### Computed density and volume per atom for crystals that contain arsenic

The table lists the density and volume per atom of 10 crystals that contain arsenic, calculated with PBEsol in SIESTA 5.4.2. The mean atomic mass is not a calculated result but follows directly from the chemical formula.

```
crystal       structure  density (g/cm³)  mean atomic mass (u)  volume per atom (Å³)
ScGaAsP            P3m1              3.7                 55.14                24.458
AlIn2AsP2         I-4m2              4.4                 65.58                24.837
AlGa3InSbAs4         Cm              5.0                 77.24                25.441
MgCuAs           P4/nmm              5.3                 54.26                16.942
In4As3N             R3m              5.7                 87.26                25.338
PdAs2O6           P-31m              6.1                 39.14                10.655
TaCd2SbAs4         Pmm2              6.2                103.40                27.542
Ba2ZnBiAs          Ima2              6.3                124.79                33.088
RuAsN            Pmn2_1              8.4                 63.33                12.462
Au5As               R32             16.7                176.63                17.525
```

The smallest volume per atom, 10.655 Å³, belongs to PdAs2O6, and the largest, 33.088 Å³, to Ba2ZnBiAs. Ordered by mean atomic mass, the crystals fall roughly into the same order of volume per atom. Au5As is an exception: its mean atomic mass is higher than that of AlGa3InSbAs4 (176.63 u against 77.24 u), yet its volume per atom is smaller (17.525 Å³ against 25.441 Å³).